For 13 crystals that contain bromine, the table gives the band gaps that r2SCAN calculations in Quantum ESPRESSO 7.5 yield. The crystal structures come from an earlier relaxation with PBE+D3(BJ). Unlike the other columns, the mean atomic mass comes from the formula alone, not from the calculations.

| crystal | band gap (eV) | mean atomic mass (u) |
|---|---|---|
| Br2Cl3F3 (Cm) | 1.95 | 40 |
| TiPBr (P3m1) | 1.31 | 53 |
| SrHBr (P4/nmm) | 4.21 | 56 |
| MgBr2 (CdI2 type) | 5.09 | 61 |
| ZrBrN (Pmmn) | 2.24 | 62 |
| NbPBr (P3m1) | 0.00 | 68 |
| CuBr (zinc blende) | 1.00 | 72 |
| ZrHfBr4Cl4 (P2) | 3.25 | 73 |
| ReMoP2Br2 (P-6m2) | 0.00 | 84 |
| ZrHfBr7Cl (P1) | 3.15 | 86 |
| TiIrBr6 (C2/c) | 0.30 | 90 |
| ZrHfBr8 (P2) | 3.13 | 91 |
| AuBr (I4_1/amd) | 2.10 | 138 |

Splitting the table, we find a mean band gap of 0.44 eV for the 3 crystals that contain phosphorus and of 2.64 eV for all others. The data give no clear link between the mean atomic mass and the band gap.